# Computed minimum direct gap, effective electron mass and effective hole mass of crystals that contain niobium

This table gives the minimum direct gap, effective electron mass and effective hole mass of 11 crystals that contain niobium. The values come from LDA calculations run in SIESTA 5.4.2. The structures used here come from an earlier relaxation with PBE. The mean atomic mass is not a result of the calculations. It follows from the formula.

| crystal | minimum direct gap (eV) | electron mass (mₑ) | hole mass (mₑ) | mean atomic mass (u) |
|---|---|---|---|---|
| LiNbS3 (R3c) | 0.9 | 0.6 | 0.7 | 39 |
| TaNbH2O6 (R3) | 2.8 | 0.7 | 1.0 | 37 |
| K3Nb2SbO9 (P4/mmm) | 1.3 | 0.3 | 1.4 | 38 |
| K3TaNb2O9 (P4mm) | 2.2 | 0.4 | 1.6 | 42 |
| SrLi2Nb2O7 (I4/mmm) | 1.9 | 0.4 | 1.6 | 33 |
| KLiTaNbO6 (R3) | 2.4 | 0.8 | 1.7 | 42 |
| Nb2Pb2O7 (Fd-3m) | 1.1 | 0.9 | 1.8 | 65 |
| TaNbAg2O6 (R3) | 2.0 | 0.8 | 1.8 | 59 |
| Li2NbBiO6 (R-3) | 1.4 | 0.8 | 2.2 | 41 |
| NaLiNb2O6 (R3) | 3.1 | 1.4 | 2.8 | 31 |
| NaLiTaNbO6 (R3) | 3.1 | 1.3 | 2.8 | 40 |

The effective hole mass mostly rises with the effective electron mass. Crystals with a larger effective electron mass usually show a larger effective hole mass. Against the trend, the effective hole mass of TaNbH2O6 is smaller than that of K3TaNb2O9, at 1.0 mₑ against 1.6 mₑ. This holds although the effective electron mass of TaNbH2O6 is larger, at 0.7 mₑ against 0.4 mₑ.

The largest value of the effective electron mass is 1.4 mₑ, for NaLiNb2O6. The smallest is 0.3 mₑ, for K3Nb2SbO9. For the 3 crystals that contain potassium, the effective electron mass averages 0.5 mₑ. For all others it averages 0.9 mₑ.